Computed Young's modulus, Poisson's ratio and density for crystals that contain tellurium

The following table summarizes the Young's modulus, Poisson's ratio and density of 18 crystals that contain tellurium, as calculated with UPET 0.3.1 at the PET-OMat-S+D3(BJ) level.

| crystal | Young's modulus (GPa) | Poisson's ratio | density (g/cm³) |
|---|---|---|---|
| Hf2TeSeS2 (Pm) | 59.9 | 0.2025 | 7.1 |
| W2TeS3 (Pmc2_1) | 94.7 | 0.2239 | 8.4 |
| W2TeSe3 (Pmm2) | 84.4 | 0.2361 | 9.5 |
| W3MoTe2Se3S3 (Pm) | 81.2 | 0.2466 | 8.4 |
| K2AlInTe4 (I-42m) | 31.3 | 0.2561 | 4.7 |
| W3MoTe2SeS5 (Pm) | 79.3 | 0.2573 | 8.0 |
| AlGaIn2Te4 (P3m1) | 38.0 | 0.2627 | 5.4 |
| ScSb3Te5Se (Pm) | 47.3 | 0.2691 | 6.2 |
| Bi3As5Te6 (Pm) | 56.3 | 0.2823 | 7.4 |
| InBi2SbTeSe5 (Cm) | 43.2 | 0.2914 | 6.9 |
| InSb3Te3Se3 (Pm) | 49.2 | 0.2952 | 6.4 |
| BiSbTe3 (Cm) | 43.4 | 0.2999 | 7.2 |
| In6Te3Se2S (Cm) | 31.8 | 0.2999 | 5.5 |
| Bi2Te3 (R-3m) | 46.5 | 0.3124 | 7.9 |
| As2Te2Se (R3m) | 45.7 | 0.3135 | 6.3 |
| HgPbTe2 (R3m) | 19.4 | 0.3367 | 7.4 |
| Cd3Te2Se (P3m1) | 34.4 | 0.3646 | 5.7 |
| Cd4TeSeS2 (Cm) | 37.1 | 0.3755 | 5.3 |

The lowest density is obtained for K2AlInTe4, with 4.7 g/cm³, and the highest for W2TeSe3, with 9.5 g/cm³. Crystals with a higher density tend to have a higher Young's modulus as well. An exception is found for HgPbTe2 and ScSb3Te5Se. The density of HgPbTe2 is higher (7.4 g/cm³ against 6.2 g/cm³), yet its Young's modulus is lower (19.4 GPa against 47.3 GPa). The mean density amounts to 8.6 g/cm³ for the 4 crystals that contain tungsten and to 6.4 g/cm³ for the others. Although W3MoTe2SeS5 and Bi2Te3 have nearly equal values of the density, 8.0 g/cm³ and 7.9 g/cm³, the Young's modulus is 79.3 GPa for W3MoTe2SeS5 and 46.5 GPa for Bi2Te3.